# Crystals that contain arsenic: band gap, volume per atom and effective electron mass

For each of 12 crystals that contain arsenic, band gap, volume per atom and effective electron mass are given. These were obtained with r2SCAN, run in the unnamed plane-wave code.

| crystal | band gap (eV) | volume per atom (Å³) | electron mass (mₑ) |
|---|---|---|---|
| Al2InB3As6 (Cm) | 0.415 | 19.062 | 0.113 |
| Al5As2P2N (R3m) | 0.415 | 19.274 | 0.199 |
| Rb5Ca2As3 (I4/mmm) | 0.465 | 36.194 | 0.195 |
| GaIn5As3P3 (P31m) | 0.521 | 26.061 | 0.052 |
| ZnSnAsP (Cc) | 0.759 | 23.896 | 0.059 |
| MgZnGe2As4 (I-4) | 0.777 | 23.609 | 0.066 |
| AlGa3SbAsP2 (Amm2) | 0.808 | 22.872 | 0.167 |
| YInAsN (P3m1) | 1.274 | 22.778 | 0.185 |
| Al2In4AsP5 (Pmm2) | 1.560 | 24.279 | 0.133 |
| Mg2Sb3AsO12 (Cmm2) | 1.851 | 10.745 | 0.304 |
| CaAlAsO (P6_3mc) | 2.536 | 18.543 | 0.322 |
| Li2TaAsO6 (R3) | 3.499 | 9.493 | 0.726 |

The largest effective electron mass is found for Li2TaAsO6 (0.726 mₑ), the smallest for GaIn5As3P3 (0.052 mₑ). A tendency is seen: as the effective electron mass rises, the volume per atom mostly falls. Compare Rb5Ca2As3 (effective electron mass 0.195 mₑ, volume per atom 36.194 Å³) with Al2InB3As6 (effective electron mass 0.113 mₑ, volume per atom 19.062 Å³). Rb5Ca2As3 has the larger effective electron mass, yet the larger volume per atom. A further exception is found for Al2In4AsP5 and MgZnGe2As4: Al2In4AsP5 has the larger effective electron mass (0.133 mₑ against 0.066 mₑ), yet its volume per atom is larger than that of MgZnGe2As4 (24.279 Å³ against 23.609 Å³). Averaged over the 3 crystals that contain oxygen, the effective electron mass is 0.451 mₑ. Over the remaining crystals it is 0.130 mₑ.